The table below lists the electron affinity, ionisation energy and band gap of 9 films that contain silicon, all calculated with WC in SIESTA. Structural relaxation was carried out earlier with PBEsol and not repeated for these calculations.

```
crystal,crystal structure,film,electron affinity (eV),ionisation energy (eV),band gap (eV)
CdSiN2(11-20),R3m,4.7 Å,4.548,5.08,0.530
SiGeO4(110),C222_1,5.0 Å,4.315,8.49,4.175
MgSiO3(100),C2/m,5.2 Å,3.555,6.39,2.832
SiGe2Sn(11-20),R3m,"8.2 Å, H-capped",3.387,4.49,1.099
SiGe(0001),R-3m,"6.4 Å, H-capped",3.204,4.71,1.505
Sc2Si2O7(110),C2/m,15.2 Å,3.070,7.11,4.038
Si3Sn(11-20),R3m,"4.0 Å, H-capped",2.978,5.00,2.018
Si2Ge3Sn(11-20),P3m1,"4.1 Å, H-capped",2.865,4.94,2.079
Li4SiGeO6(010),Cm,9.5 Å,1.782,5.95,4.165
```

The highest ionisation energy in the table belongs to SiGeO4(110), at 8.49 eV, and the lowest to SiGe2Sn(11-20), at 4.49 eV. There is a tendency, rather than a strict rule, for a larger band gap to accompany a higher ionisation energy. One case running against this is SiGe(0001), whose band gap (1.505 eV) exceeds that of CdSiN2(11-20) (0.530 eV) while its ionisation energy (4.71 eV) is lower than that of CdSiN2(11-20) (5.08 eV). If we separate out the 4 crystals that contain oxygen, their mean ionisation energy comes to 6.99 eV, compared with 4.84 eV for the rest. The crystals SiGeO4(110) and Li4SiGeO6(010) have nearly the same band gap (4.175 eV and 4.165 eV) but clearly different ionisation energies (8.49 eV and 5.95 eV).